Computed density of states near the Fermi level and work function of selected films with (110) faces

In the table, calculated values of the density of states near the Fermi level and work function are given for 18 films with (110) faces. The calculations were performed with GPAW at the PBE level. The calculations were based on structures relaxed in advance with PBEsol.

| crystal | crystal structure | film | DOS within 0.2 eV of the Fermi level (states/eV per atom) | work function (eV) |
|---|---|---|---|---|
| AlNi(110) | – | 14 Å, Al at the surface | 0.50 | 4.752 |
| VIr(110) | – | 8 Å, Ir at the surface | 1.32 | 4.790 |
| TiV2W(110) | Heusler | 4.3 Å | 1.67 | 4.407 |
| V(110) | bcc | 12.6 Å | 1.63 | 4.762 |
| ScZn2Ag3(110) | – | 7 Å, Zn at the surface | 0.60 | 4.108 |
| Ti2AlMo(110) | Heusler | 8.9 Å | 1.03 | 4.386 |
| Co3Mo2Si10(110) | – | 10 Å, Mo at the surface | 0.52 | 4.783 |
| Cu2Au(110) | – | 8 Å, Au at the surface | 0.29 | 4.509 |
| Rh(110) | fcc | 4.0 Å | 2.12 | 4.383 |
| TiNbCN(110) | P4/mmm | 8.7 Å | 0.40 | 3.291 |
| W2Mo3(110) | C2/m | 12.6 Å | 0.80 | 4.352 |
| TiTaAl2(110) | Pmmm | 9.3 Å | 0.90 | 4.486 |
| LaMgAg2(110) | Heusler | 10.1 Å | 0.79 | 2.739 |
| CeHfN2(110) | P4/mmm | 9.5 Å | 0.85 | 1.954 |
| TaNb3(110) | Fm-3m | 6.9 Å | 1.34 | 4.649 |
| Al2CuAg(110) | P4mm | 6.0 Å | 0.36 | 4.376 |
| NiSi2(110) | fluorite | 9.5 Å | 0.32 | 4.769 |
| LiGaPd2(110) | Heusler | 10.5 Å | 0.35 | 4.164 |

The largest work function in the table is found for VIr(110) (4.790 eV), and the smallest for CeHfN2(110) (1.954 eV). For the crystals listed, the density of states near the Fermi level does not follow the work function in any evident way. For Rh(110) and Al2CuAg(110), the work function is nearly identical (4.383 eV and 4.376 eV), but the density of states near the Fermi level differs markedly (2.12 states/eV per atom and 0.36 states/eV per atom).